Bulk modulus, longitudinal speed of sound and elastic constant C33, crystals that contain nitrogen

Listed here are 7 crystals that contain nitrogen and their bulk modulus, longitudinal speed of sound and elastic constant C33, each value calculated by UPET with PET-OMAD-S.

```
crystal            bulk modulus (GPa)  longitudinal speed of sound (km/s)  C33 (GPa)
YIn4N5 (I4/m)                   159.5                                 6.0        252
Ga4AsPN2 (P-42m)                110.4                                 6.1        175
Hf3CN2 (I4/mmm)                 251.6                                 5.9        541
TaNb3N4 (P-6m2)                 301.6                                 7.4        696
ScGaInN3 (P-3m1)                189.3                                 6.9        380
ZrNb2MoN4 (P-3m1)               292.1                                 7.9        644
In3AsN2 (I-4m2)                  95.3                                 4.6        118
```

Sorting by bulk modulus or by elastic constant C33 gives the same sequence of crystals.